Table of work function and density of states near the Fermi level for films with (100) faces

The work function and density of states near the Fermi level given here for 9 films with (100) faces are results of PBE calculations run in GPAW.

```
crystal,crystal structure,film,work function (eV),DOS within 0.2 eV of the Fermi level (states/eV per atom)
PtGe2(100),–,"12 Å, Ge at the surface",4.7,0.50
InAu3(100),Pmmn,4.8 Å,4.7,0.38
Ti2NiIrGe2(100),Pmn2_1,5.8 Å,4.5,0.72
Ti2PdPt(100),–,"9 Å, Pd at the surface",4.3,1.27
Ga3Co(100),P4_2/mnm,6.3 Å,4.2,0.79
ZnAl2Ni(100),P2_1/m,18.6 Å,4.1,0.39
GaSn(100),I-4m2,16.6 Å,4.1,0.45
TiWO4(100),I-4m2,3.9 Å,4.0,0.50
MgW(100),Cmmm,8.4 Å,3.6,0.84
```

No clear trend links the density of states near the Fermi level to the work function here.